### Crystals that contain lead: band gaps

For 6 crystals that contain lead, the band gaps were calculated with PBEsol, using the unnamed plane-wave code. The results are collected in the table that follows. All structures entered the calculations already relaxed, the relaxation having been done with PBE. The mean atomic mass is included for reference. It depends only on the formula and not on any calculation.

| crystal | structure | band gap (eV) | mean atomic mass (u) |
|---|---|---|---|
| ZrTiPb2O6 | I4mm | 2.25 | 65 |
| Cu2GePbO4 | P-3m1 | 0.00 | 59 |
| PbZrO3 | P4mm | 2.14 | 69 |
| Ti6GaPb | P-6m2 | 0.00 | 71 |
| PbSb2O6 | P-31m | 1.92 | 61 |
| PbTiO3 | P4mm | 1.90 | 61 |

No consistent connection between band gap and mean atomic mass can be read from these values.